**A survey of point defects in crystals that contain molybdenum by calculated density of states near the Fermi level and defect formation energy**

Listed below are 14 point defects in crystals that contain molybdenum, each with its density of states near the Fermi level and defect formation energy as calculated with PBEsol in VASP.

```
crystal      crystal structure                                      defect  DOS within 0.4 eV of the Fermi level (states/eV per atom)  defect formation energy (eV)
Co4WMo                   F-43m         Co-on-Mo antisite, cell of 24 atoms                                                       1.52                           0.6
NiMoSi            half-Heusler                Ni vacancy, cell of 23 atoms                                                       0.94                          -1.5
Pt2Mo                     Immm         Pt-on-Mo antisite, cell of 27 atoms                                                       0.67                          -0.1
Ti2WMoH2                    Cm          W-on-Mo antisite, cell of 24 atoms                                                       0.61                           0.1
TaMo2Si2C5                P3m1   C vacancy (site 2 of 5), cell of 39 atoms                                                       0.48                           0.3
TaNbAl12Mo2               Pmmm         Al-on-Mo antisite, cell of 32 atoms                                                       0.40                           2.0
TaMo3N4                  P-6m2  Mo vacancy (site 2 of 2), cell of 31 atoms                                                       0.35                           1.0
WMo2C3                   P-6m2  C vacancy (next to 6 Mo), cell of 23 atoms                                                       0.35                           2.6
TaMoN2                    P3m1   N vacancy (site 3 of 4), cell of 31 atoms                                                       0.34                           2.0
TiTaAl12Mo2             I4/mmm                Mo vacancy, cell of 31 atoms                                                       0.31                           1.5
NbMoCN                    P3m1                Nb vacancy, cell of 35 atoms                                                       0.30                           2.4
MoSiGe                    I4mm            C interstitial, cell of 28 atoms                                                       0.22                           3.9
WMoC2                     Pmm2            C interstitial, cell of 33 atoms                                                       0.20                           4.1
Al5CuWMo                P4/mmm          W-on-Mo antisite, cell of 32 atoms                                                       0.18                           0.6
```

Crystals with a higher density of states near the Fermi level mostly have a lower defect formation energy. One exception is the C vacancy in WMo2C3: its density of states near the Fermi level is higher than that of the W-on-Mo antisite in Al5CuWMo (0.35 states/eV per atom against 0.18 states/eV per atom), yet its defect formation energy, 2.6 eV, is higher than that of the W-on-Mo antisite in Al5CuWMo, 0.6 eV.

Only neutral defects are treated, and their energies are for atoms exchanged with the pure elements.